This page gathers formation energy and band gap for 6 crystals of space group I4_1/amd. None of these numbers are measured. They come from r2SCAN calculations run in VASP.

| crystal | formation energy (eV/atom) | band gap (eV) |
|---|---|---|
| NbWSi4 | -0.370 | 0.000 |
| WMoSi4 | -0.385 | 0.000 |
| TiAl2 | -0.480 | 0.000 |
| ZnSnO2 | -1.055 | 0.265 |
| MgZnO2 | -2.304 | 2.593 |
| HfGeO4 | -2.880 | 4.962 |

The highest formation energy in the table belongs to NbWSi4 (-0.370 eV/atom). The lowest formation energy belongs to HfGeO4 (-2.880 eV/atom). If you compare pairs of crystals, the one with the higher formation energy mostly has the smaller band gap. Taking only the 3 crystals that contain oxygen, the mean formation energy comes to -2.080 eV/atom. The rest of the table gives -0.412 eV/atom.